Table of maximum atomic spin moment and gap between filled and empty levels for point defects in crystals that contain gallium

This table covers 6 point defects in crystals that contain gallium. Listed are maximum atomic spin moment and gap between filled and empty levels, calculated at the PBE level with CP2K 2026.2. Crystal structures were relaxed beforehand with PBEsol.

| crystal | crystal structure | defect | max. spin moment of an atom (μB) | gap between filled and empty levels (eV) |
|---|---|---|---|---|
| Al3GaAs2P2 | Cm | Ti-doped, cell of 32 atoms | 1.0 | 0.05 |
| AlGaO3 | Cm | 8.33% N | 0.9 | 1.14 |
| GaTe | – | Te-on-Ga antisite (site 2 of 3), sheet, cell of 36 atoms | 0.4 | 0.29 |
| GaS | – | Ga-on-S antisite, sheet, cell of 36 atoms | 0.3 | 0.00 |
| AlGaIn2O6 | P-6m2 | Cd-doped, cell of 30 atoms | 0.1 | 0.00 |
| AlGa4InP6 | Cm | Ga-on-P antisite (site 2 of 6), cell of 24 atoms | 0.0 | 0.00 |

Gap between filled and empty levels and maximum atomic spin moment tend to rise together: where gap between filled and empty levels is larger, maximum atomic spin moment is usually larger. AlGaO3 with 8.33% N and Ti-doped Al3GaAs2P2 run against this tendency. AlGaO3 with 8.33% N has the larger gap between filled and empty levels, 1.14 eV against 0.05 eV, yet its maximum atomic spin moment is smaller: 0.9 μB against 1.0 μB.